The table below lists band gaps for 12 crystals that contain oxygen. These are calculated values, obtained with revPBE+D3(BJ) using GPAW 26.7.0. For the structures themselves, a relaxation with PBE was done first, and these calculations start from it. The mean atomic mass is listed for reference. It is fixed by the formula rather than computed.

```
crystal             mean atomic mass (u)  band gap (eV)
Sn2Bi2O7 (Fd-3m)                   69.76           2.74
Sn2BiSbO7 (Imma)                   61.83           2.08
Sn2Sb2O7 (Fd-3m)                   53.90           2.12
ZnCdO2 (Cm)                        52.45           0.15
SrCu2O2 (I4_1/amd)                 49.34           1.81
MgZnCd2O4 (Cm)                     47.31           0.64
MgZnCd2O4 (Pm)                     47.31           0.58
MgCdO2 (Cm)                        42.18           1.14
Na2SeO (P-6m2)                     35.24           0.44
SnSiO4 (P2_1)                      35.13           3.16
SiSn2CO8 (C2)                      33.79           2.55
Na2O (Pn-3m)                       20.66           0.75
```

In this table there is no clear relation between the mean atomic mass and the band gap. Looking at the band gap, the range runs from 0.15 eV for ZnCdO2 up to 3.16 eV for SnSiO4. The mean band gap is 2.53 eV for the 5 crystals that contain tin and 0.79 eV for all the others. A similar mean atomic mass does not mean a similar band gap. Na2SeO has 35.24 u and SnSiO4 has 35.13 u, yet the band gaps are 0.44 eV and 3.16 eV. Band gaps calculated with revPBE+D3(BJ) are usually smaller than measured ones. Some of these crystals exist only on paper, and calculations like these do not show whether all of them can be made.